Crystals that contain tellurium: Fermi velocities

We ran MS2 calculations in GPAW 26.7.0 for 8 crystals that contain tellurium. The table shows the resulting Fermi velocities. The structures used here come from an earlier relaxation with PBE+D3(BJ), which is another method. The mean atomic mass does not come from the calculations. You can get it from the formula alone.

```
crystal  structure  mean atomic mass (u)  mean Fermi velocity (×10⁵ m/s)
NbTeS          R3m                 84.19                             2.3
VTe2     CdI2 type                102.05                             3.2
HfTeSe        P3m1                128.35                             4.1
ZrTeSe        P3m1                 99.27                             4.2
TiTe2    CdI2 type                101.02                             4.9
HfTe2    CdI2 type                144.56                             5.2
ZrTe2    CdI2 type                115.47                             5.4
IrTe2    CdI2 type                149.14                             6.2
```

As a rule, a higher mean atomic mass comes with a higher Fermi velocity. There may be exceptions. Take VTe2 and ZrTeSe. The mean atomic mass of VTe2 is higher (102.05 u vs. 99.27 u), but its Fermi velocity is lower (3.2 ×10⁵ m/s vs. 4.2 ×10⁵ m/s). This goes against the trend. HfTeSe and TiTe2 are also an exception. HfTeSe has the higher mean atomic mass (128.35 u against 101.02 u). But its Fermi velocity is lower: 4.1 ×10⁵ m/s against 4.9 ×10⁵ m/s. Going down a group gives this series: TiTe2 4.9 ×10⁵ m/s, ZrTe2 5.4 ×10⁵ m/s, HfTe2 5.2 ×10⁵ m/s. The Fermi velocity shows no steady rise or fall.